# Calculated work function and density of states near the Fermi level: films that contain silicon

The work function and density of states near the Fermi level in the following table are calculated values. They were obtained with RPBE in GPAW for 10 films that contain silicon. Note the two steps: the structures were relaxed with PBEsol, and the properties were calculated afterwards with a different method.

\begin{tabular}{lrrrr}
\hline
crystal & crystal structure & film & work function (eV) & DOS within 0.2 eV of the Fermi level (states/eV per atom) \\
\hline
MgSi(010) & P-1 & 5.8 Å & 3.16 & 0.292 \\
RuSi(110) & CsCl type & 10.3 Å & 4.77 & 0.352 \\
ZrTiSi4(010) & Amm2 & 3.6 Å & 4.21 & 0.921 \\
TaSi3C4(11-20) & P3m1 & 7.8 Å & 4.05 & 0.164 \\
ZnRu2Si(110) & P4/mmm & 8.2 Å & 4.57 & 1.028 \\
W2MoSi6(100) & – & 12 Å, Si at the surface & 4.64 & 0.324 \\
Zr3Si2Ge(110) & – & 10 Å, Ge at the surface & 4.19 & 0.377 \\
NiSi2(110) & fluorite & 11.5 Å & 4.50 & 0.254 \\
VSi2(0001) & P6\_222 & 4.2 Å & 4.19 & 0.772 \\
ZrCuSi2(100) & P4/nmm & 3.7 Å & 4.47 & 0.656 \\
\hline
\end{tabular}

The density of states near the Fermi level ranges from 0.164 states/eV per atom for TaSi3C4(11-20) to 1.028 states/eV per atom for ZnRu2Si(110). In this table, the density of states near the Fermi level and the work function show no clear relation.